### Density and mean nearest-neighbour distance in a set of crystals of space group Ima2

Below are 8 crystals of space group Ima2. Their density and mean nearest-neighbour distance come from PBEsol calculations carried out in the unnamed plane-wave code. Only the mean atomic mass is taken from the formula. The other values are calculated.

| crystal | density (g/cm³) | mean atomic mass (u) | mean nearest-neighbour distance (Å) |
|---|---|---|---|
| TaWSi | 14.45 | 131.0 | 2.547 |
| SiO2 | 1.84 | 20.0 | 1.615 |
| CoSnPb | 11.24 | 128.3 | 2.728 |
| Sr2In2O5 | 5.80 | 53.9 | 2.159 |
| GaInTeSe | 6.10 | 97.8 | 2.689 |
| Ga2AsP | 4.77 | 61.3 | 2.382 |
| GaSbP2 | 4.81 | 63.4 | 2.433 |
| SiGe2Pb | 6.08 | 95.1 | 2.488 |

Crystals with a higher density mostly have a higher mean atomic mass as well. Sr2In2O5 and Ga2AsP go against this tendency: Sr2In2O5 has the higher density (5.80 g/cm³ against 4.77 g/cm³), yet its mean atomic mass, 53.9 u, is lower than that of Ga2AsP, 61.3 u. Although the atoms of Ga2AsP are heavier, it is the less dense of the two. Its atoms take up more room: the volume per atom is 21.34 Å³, against 15.42 Å³ for Sr2In2O5. Density is mean atomic mass over volume per atom, so the volume difference outweighs the mass difference. Of all entries, TaWSi has the highest density (14.45 g/cm³) and SiO2 has the lowest (1.84 g/cm³).